The table lists maximum zone-centre phonon frequency without LO shift and volume per atom for 11 crystals of two elements. All values were calculated with PBEsol in the unnamed plane-wave code.

```
crystal,"max. phonon at Γ, no LO shift (cm⁻¹)",volume per atom (Å³)
Si7Sn5 (P3m1),447.7,25.614
Sc2Se3 (Pnma),272.2,20.354
TaNb3 (Fm-3m),210.3,17.552
Ta3Au (Pm-3n),207.1,17.335
HgO (R3m),298.3,17.203
Ag4Pt (Immm),175.3,16.211
WMo3 (Fm-3m),227.5,15.422
SeO2 (P2_12_12_1),926.0,14.835
V2Ga (I4/mmm),269.5,13.454
MnCu2 (Immm),252.7,11.992
TeO3 (R-3c),787.0,11.680
```

The volume per atom ranges from 11.680 Å³ for TeO3 to 25.614 Å³ for Si7Sn5. Across this table, knowing the maximum zone-centre phonon frequency without LO shift of a crystal says little about its volume per atom. Compare Sc2Se3 and V2Ga. Their maximum zone-centre phonon frequency without LO shift is almost equal: 272.2 cm⁻¹ and 269.5 cm⁻¹. Their volume per atom is not: 20.354 Å³ and 13.454 Å³.